## Calculated band gap, density and lattice parameter a for crystals of space group Pmmn

For 9 crystals of space group Pmmn we calculated the band gap, density and lattice parameter a with r2SCAN+D3(BJ) in the unnamed plane-wave code, and the table collects the results. The mean atomic mass is just the formula's atomic masses averaged, so it is not an output of the calculations.

| crystal | band gap (eV) | mean atomic mass (u) | density (g/cm³) | a (Å) |
|---|---|---|---|---|
| CuTe | 0.000 | 95.57 | 7.062 | 3.24 |
| TiClO | 0.000 | 33.11 | 3.422 | 3.25 |
| VClO | 0.188 | 34.13 | 3.472 | 3.32 |
| V2O5 | 2.111 | 25.98 | 3.469 | 3.53 |
| ZrHfO4 | 4.788 | 55.62 | 8.323 | 3.58 |
| Nb2O5 | 2.724 | 37.97 | 4.525 | 3.82 |
| Cu3Sn | 0.000 | 77.34 | 9.375 | 4.26 |
| LaTe2 | 0.000 | 131.37 | 6.874 | 4.54 |
| Nb2S5 | 0.871 | 49.44 | 2.966 | 4.55 |

In general, a higher density comes with a higher mean atomic mass in this table, with some exceptions. VClO and Nb2S5 go against the trend. VClO has the higher density of the two (3.472 g/cm³ versus 2.966 g/cm³), but its mean atomic mass of 34.13 u is lower than the 49.44 u we get for Nb2S5. The volume per atom of Nb2S5 is 27.684 Å³, against 16.324 Å³ for VClO. That is why Nb2S5 is less dense even though its atoms are heavier, since density is mean atomic mass divided by volume per atom. ZrHfO4 and LaTe2 break the pattern too. ZrHfO4 has the higher density of the two (8.323 g/cm³ against 6.874 g/cm³), but its mean atomic mass of 55.62 u is lower than the 131.37 u of LaTe2. You might expect LaTe2 to be denser than ZrHfO4, given its heavier atoms. But they take up more room, 31.736 Å³ per atom compared with 11.096 Å³, and since density is mean atomic mass over volume per atom, this decides it. Of all the crystals here, Cu3Sn has the highest density, at 9.375 g/cm³, and Nb2S5 has the lowest, at 2.966 g/cm³.